**Table of effective hole masses for crystals that contain oxygen**

For 11 crystals that contain oxygen we calculated effective hole masses with PBEsol, using SIESTA 5.4.2, and collected the results in the table. All structures used here come from a prior relaxation with HSE06. The mean atomic mass needs no calculation, since the formula already fixes it.

```
crystal	mean atomic mass (u)	hole mass (mₑ)
Ba4SO3 (Cmce)	79	0.616
Ag2WO4 (spinel)	66	2.231
Ba2TaAsO6 (Fm-3m)	63	0.326
NbBiO4 (P2/c)	61	0.839
Ag4WMoO8 (F-43m)	60	2.206
Ba2TaAlO6 (Fm-3m)	58	1.129
LuNbO4 (I4_1/a)	55	1.998
Zr2HfTiS6O2 (C2)	53	0.768
Zr2HfTiS4O4 (C2)	50	0.323
YVO4 (I4_1/amd)	34	4.149
Si2N2O (Cmc2_1)	20	2.041
```

In this table, the mean atomic mass and the effective hole mass are not related in any clear way. The largest effective hole mass in the table belongs to YVO4, at 4.149 mₑ. At the other end is Zr2HfTiS4O4, with 0.323 mₑ. The 3 crystals that contain sulfur have a mean effective hole mass of 0.569 mₑ. The others average 1.865 mₑ.